## Crystals of space group P-31m and their calculated formation energy, density and shear modulus

Listed below are the formation energy, density and shear modulus of 7 crystals of space group P-31m. The values were calculated with SevenNet 0.13.0 at the SevenNet-l3i5 level.

| crystal | formation energy (eV/atom) | density (g/cm³) | shear modulus (GPa) |
|---|---|---|---|
| SrBi2O6 | −1.3692 | 6.63 | 31.0 |
| SrPbSb4O12 | −1.6794 | 5.92 | 42.6 |
| ZnPbSb4O12 | −1.3994 | 6.41 | 42.2 |
| AlInCu2O4 | −1.5664 | 5.72 | 53.3 |
| AlGaCu2O4 | −1.7026 | 5.55 | 62.6 |
| SrSb2O6 | −1.9240 | 5.24 | 44.4 |
| MgPbSb4O12 | −1.5700 | 6.14 | 48.1 |

A broad inverse correlation between shear modulus and density is observed, with a higher shear modulus mostly going together with a lower density. This tendency is not followed by AlInCu2O4 and SrSb2O6. Although the shear modulus of AlInCu2O4 is higher (53.3 GPa against 44.4 GPa), its density of 5.72 g/cm³ is higher than the 5.24 g/cm³ of SrSb2O6. The shear moduli range from 31.0 GPa for SrBi2O6 to 62.6 GPa for AlGaCu2O4. A mean shear modulus of 39.3 GPa is found for the 3 crystals that contain strontium, and of 51.5 GPa for the others.